The following table gives calculated values for 7 crystals of three elements: the mean nearest-neighbour distance and density of states near the Fermi level, obtained with PBE in VASP. Of the listed quantities, the mean atomic mass is the one that does not depend on the calculations, since the formula determines it.

| crystal | structure | mean nearest-neighbour distance (Å) | mean atomic mass (u) | DOS within 0.2 eV of the Fermi level (states/eV per atom) |
|---|---|---|---|---|
| ErAuSn | half-Heusler | 2.93 | 161.0 | 1.92 |
| NiPtRu2 | C2/m | 2.62 | 114.0 | 1.50 |
| TiTaCo2 | Pmm2 | 2.52 | 86.7 | 0.99 |
| In2Cu3Sn2 | C2/m | 2.75 | 94.0 | 0.40 |
| Zn2AuGe2 | Ccc2 | 2.65 | 94.6 | 0.35 |
| NbWO5 | I4mm | 1.89 | 51.0 | 0.28 |
| Ti4C3N | R-3m | 2.14 | 30.2 | 0.21 |

- There is a general trend in the table. When the mean nearest-neighbour distance is larger, the mean atomic mass is in most cases higher as well.
- Not every pair follows the tendency. In2Cu3Sn2 has the larger mean nearest-neighbour distance (2.75 Å, compared with 2.62 Å for NiPtRu2), yet its mean atomic mass is lower (94.0 u, compared with 114.0 u).
- The mean nearest-neighbour distance ranges from 1.89 Å for NbWO5 to 2.93 Å for ErAuSn.